### Computed band gaps of crystals of two elements

For 8 crystals of two elements, the table gives the band gaps, as calculated with r2SCANh in VASP. The mean atomic mass follows directly from the formula and was not calculated.

```
crystal              mean atomic mass (u)  band gap (eV)
PbSe (rock salt)                   143.09           1.03
PbSe (zinc blende)                 143.09           1.20
MgI2 (fluorite)                     92.70           1.77
ZnSe (zinc blende)                  72.18           2.51
BeTe (zinc blende)                  68.31           2.84
Na2S (antifluorite)                 26.01           3.67
CaSe (zinc blende)                  59.52           4.22
RbBr (rock salt)                    82.69           5.52
```

Band gap and mean atomic mass mostly run opposite: a larger band gap usually means a lower mean atomic mass. RbBr and BeTe go against this. RbBr has the larger band gap (5.52 eV against 2.84 eV), yet its mean atomic mass is higher: 82.69 u against 68.31 u. RbBr has the largest band gap in the table, 5.52 eV, and PbSe (rock salt) the smallest, 1.03 eV.